# Crystals that contain oxygen: volume per atom and density

This table covers 7 crystals that contain oxygen. The columns give volume per atom and density, calculated with SevenNet-0 in SevenNet 0.13.0. The mean atomic mass comes from the formula, not from the calculations.

```
crystal,structure,volume per atom (Å³),mean atomic mass (u),density (g/cm³)
CrBiO4,Cmcm,13.21,54.16,6.8
La4Al3FeO12,Im-3m,11.39,44.22,6.4
La2BiO2,I4/mmm,23.97,103.76,7.2
CuSiO3,Imm2,8.92,27.93,5.2
Cu4SiSnO8,P2/m,11.20,37.78,5.6
WSnO5,Pmn2_1,14.65,54.65,6.2
BiPO4,P2_1/c,12.78,50.66,6.6
```

La2BiO2 has the largest volume per atom in the table, 23.97 Å³. The smallest volume per atom belongs to CuSiO3, with 8.92 Å³. Every crystal holds the same rank in mean atomic mass as in volume per atom.